**Table: minimum direct gaps for crystals that contain bismuth**

The table lists the minimum direct gaps of 9 crystals that contain bismuth, calculated with PBE0@PBE in GPAW. The crystal structures were relaxed beforehand, with r2SCAN. Do not count the mean atomic mass among the results. You can work it out from the formula.

| crystal | structure | mean atomic mass (u) | minimum direct gap (eV) |
|---|---|---|---|
| Ca2TaBiO6 | C2/m | 56.61 | 4.44 |
| Ca6Bi3Br2Cl | P31m | 88.56 | 2.25 |
| AgBiI4 | Imma | 137.41 | 2.95 |
| Cs2RbBiCl6 | Fm-3m | 77.30 | 5.66 |
| Cs2AgBiCl6 | Fm-3m | 79.54 | 4.60 |
| NaSn2BiO6 | P4mm | 56.54 | 4.42 |
| BiPO4 | Cmcm | 50.66 | 6.26 |
| Ca2TaBiO6 | Fm-3m | 56.61 | 3.74 |
| CsK2Bi | Heusler | 105.02 | 1.50 |

Now compare minimum direct gap and mean atomic mass. Crystals with a larger minimum direct gap mostly have a lower mean atomic mass. This is a tendency, not a strict rule. The trend does not hold for every pair. Compare Cs2RbBiCl6 with NaSn2BiO6. The minimum direct gap of Cs2RbBiCl6 is 5.66 eV, that of NaSn2BiO6 is 4.42 eV. But the mean atomic mass of Cs2RbBiCl6 is higher, at 77.30 u against 56.54 u.

We see the same kind of exception for Cs2AgBiCl6 and Ca2TaBiO6 (Fm-3m). The minimum direct gap is larger for Cs2AgBiCl6 (4.60 eV) than for Ca2TaBiO6 (Fm-3m) (3.74 eV). The mean atomic mass does not follow. It is higher for Cs2AgBiCl6 (79.54 u) than for Ca2TaBiO6 (Fm-3m) (56.61 u). For BiPO4 the minimum direct gap is 6.26 eV. No crystal in the table goes above that. For CsK2Bi it is 1.50 eV, and none goes below.